Computed bulk modulus and longitudinal speed of sound across crystals of space group Pm

This table collects calculated bulk modulus and longitudinal speed of sound for 16 crystals of space group Pm, obtained with Stillinger-Weber in LAMMPS. The mean atomic mass is not a calculated result but follows from the formula.

| crystal | bulk modulus (GPa) | mean atomic mass (u) | longitudinal speed of sound (km/s) |
|---|---|---|---|
| Zn8Te3Se2S3 | 84.0 | 72.5 | 5.07 |
| Zn6Te3Se2S | 79.5 | 80.4 | 4.81 |
| Zn8Cd2Te3Se4S3 | 72.0 | 77.1 | 4.68 |
| Zn2Hg2Se3S | 65.5 | 100.1 | 3.84 |
| ZnCd3TeSeS2 | 60.7 | 84.2 | 4.40 |
| Zn2Hg2Te3S | 56.5 | 118.3 | 3.38 |
| Hg4Se3S | 55.4 | 133.9 | 3.18 |
| Cd2Hg2Se3S | 54.9 | 111.9 | 3.63 |
| Zn2CdHgTe2Se2 | 53.8 | 107.1 | 3.67 |
| Zn5CdHg2Te8 | 50.4 | 116.3 | 3.45 |
| Cd3Hg3Te4S2 | 48.1 | 126.1 | 3.30 |
| Cd6Te3Se2S | 48.0 | 103.9 | 3.77 |
| ZnCd2Te3 | 46.2 | 112.2 | 3.55 |
| ZnCd3Te4 | 45.3 | 114.1 | 3.52 |
| Cd10Te8SeS | 45.2 | 112.8 | 3.59 |
| ZnCd4HgTe6 | 44.4 | 123.4 | 3.35 |

In this table, the mean atomic mass tends to fall as the longitudinal speed of sound rises. Zn6Te3Se2S has a higher longitudinal speed of sound than Zn8Cd2Te3Se4S3 (4.81 km/s against 4.68 km/s), yet its mean atomic mass is higher: 80.4 u against 77.1 u. Of all entries, Zn8Te3Se2S3 has the highest longitudinal speed of sound, 5.07 km/s, and Hg4Se3S the lowest, 3.18 km/s.

Some of these crystals exist only on paper, and calculations of this kind do not establish whether all of them can be made.